## Mean nearest-neighbour distance and surface energy for a set of films that contain tungsten

Table contents: mean nearest-neighbour distance and surface energy of 6 films that contain tungsten, from PBEsol calculations performed with Quantum ESPRESSO 7.5.

| crystal | crystal structure | film | mean nearest-neighbour distance (Å) | surface energy (J/m²) |
|---|---|---|---|---|
| RuWO4(010) | Cmmm | 3.4 Å | 1.9368 | 0.908 |
| WO3(100) | P4/ncc | 7.9 Å | 1.7702 | 0.935 |
| HfWO4(101) | P4/mmm | 5.7 Å | 2.0774 | 1.100 |
| NbWO4(010) | Cmmm | 7.0 Å | 1.9484 | 1.140 |
| WP(100) | Pnma | 5.7 Å | 2.4236 | 2.491 |
| Nb2W3(010) | Fmmm | 4.5 Å | 2.6315 | 3.073 |

The data show a general trend of mean nearest-neighbour distance rising with surface energy. Compared with RuWO4(010), WO3(100) has a higher surface energy (0.935 J/m² against 0.908 J/m²), while its mean nearest-neighbour distance is smaller (1.7702 Å against 1.9368 Å). Nb2W3(010) has the largest mean nearest-neighbour distance in the table (2.6315 Å), and WO3(100) has the smallest mean nearest-neighbour distance (1.7702 Å).